Values of ionisation energy, minimum direct gap and electron affinity for 7 sheets that contain sulfur are given below. They were computed with GPAW using rSCAN. The calculations use structures previously relaxed with PBEsol.

| crystal | ionisation energy (eV) | minimum direct gap (eV) | electron affinity (eV) |
|---|---|---|---|
| RhSbS4 | 5.95 | 0.60 | 5.65 |
| TaRhS4 | 6.14 | 0.61 | 5.53 |
| Zr2SeS3 | 6.39 | 1.09 | 5.36 |
| TiSeS | 6.51 | 1.14 | 5.77 |
| Sn2SeS | 4.43 | 1.23 | 3.22 |
| Ge2SeS | 4.46 | 1.24 | 3.22 |
| CoPS4 | 6.08 | 1.42 | 4.94 |

A higher ionisation energy mostly goes with a larger electron affinity. Zr2SeS3 and RhSbS4 do not follow this tendency. The ionisation energy of Zr2SeS3 is higher (6.39 eV vs. 5.95 eV), yet its electron affinity is smaller than that of RhSbS4 (5.36 eV vs. 5.65 eV). Crystals that contain selenium (4 entries) have a mean electron affinity of 4.39 eV, the others one of 5.37 eV.